**Calculated formation energy, band gap on the k-point mesh and volume per atom for crystals that contain strontium**

Calculations with PBE+U in VASP supplied the formation energy, band gap on the k-point mesh and volume per atom shown for the 8 crystals that contain strontium in this table. A gap below 0.1 eV counts as zero. The mean atomic mass needs no calculation of this kind, since it is fixed by the formula of each crystal. Not all of the crystals listed here are necessarily accessible in practice, since calculations of this kind do not settle that question, and some exist only on paper.

```
crystal            formation energy (eV/atom)  gap on the k-point mesh (eV)  volume per atom (Å³)  mean atomic mass (u)
SrCrCuF6 (P-31c)                        −3.02                           0.6                  15.2                    35
SrEuSiS4 (P2_1/m)                       −1.85                           2.0                  24.8                    57
Sr2NiBi2O6 (Cmce)                       −2.03                           0.0                  16.9                    68
Sr3MnO5 (I4/mcm)                        −2.68                           1.2                  15.3                    44
SrNiCuF6 (P-31c)                        −2.78                           0.0                  14.4                    36
SrV2Sb2O7 (R32)                         −2.27                           2.1                  18.4                    45
Sr2MnOsO6 (I4/m)                        −2.42                           0.0                  13.1                    52
Sr2ScVO6 (P2_1/c)                       −3.23                           1.6                  12.6                    37
```

Crystals with a higher formation energy tend to have a larger volume per atom as well, though the trend is not strict. Compare Sr2MnOsO6 with SrCrCuF6. The former has the higher formation energy, −2.42 eV/atom against −3.02 eV/atom, but its volume per atom is smaller, 13.1 Å³ against 15.2 Å³.